Crystals with the cubic perovskite structure: formation energy, lattice parameter a and maximum zone-centre phonon frequency without LO shift

For 11 crystals with the cubic perovskite structure, the formation energy, lattice parameter a and maximum zone-centre phonon frequency without LO shift were calculated with PET-MAD-S 1.6, using UPET 0.3.1. The results are collected in the table that follows.

| crystal | formation energy (eV/atom) | a (Å) | max. phonon at Γ, no LO shift (cm⁻¹) |
|---|---|---|---|
| RbHgCl3 | -1.3823 | 5.29 | 234.84 |
| TlHgCl3 | -0.9143 | 5.25 | 244.14 |
| BaCuF3 | -2.8424 | 4.22 | 366.24 |
| RbZnF3 | -2.8427 | 4.10 | 376.13 |
| RbCdF3 | -2.7379 | 4.41 | 429.09 |
| KPtF3 | -1.7880 | 4.32 | 453.91 |
| KCdF3 | -2.7052 | 4.38 | 454.68 |
| BaNaF3 | -3.6363 | 4.20 | 491.44 |
| CaLiF3 | -3.6870 | 3.70 | 593.37 |
| LiPbH3 | 0.1901 | 3.75 | 1129.92 |
| AgHgH3 | 0.7370 | 3.87 | 1226.03 |

The highest formation energy in the table belongs to AgHgH3 (0.7370 eV/atom), the lowest to CaLiF3 (-3.6870 eV/atom). Knowing the formation energy of one of these crystals says little about its lattice parameter a. Averaged over the 7 crystals that contain fluorine, the formation energy is -2.8914 eV/atom. For the remainder, the average is -0.3424 eV/atom.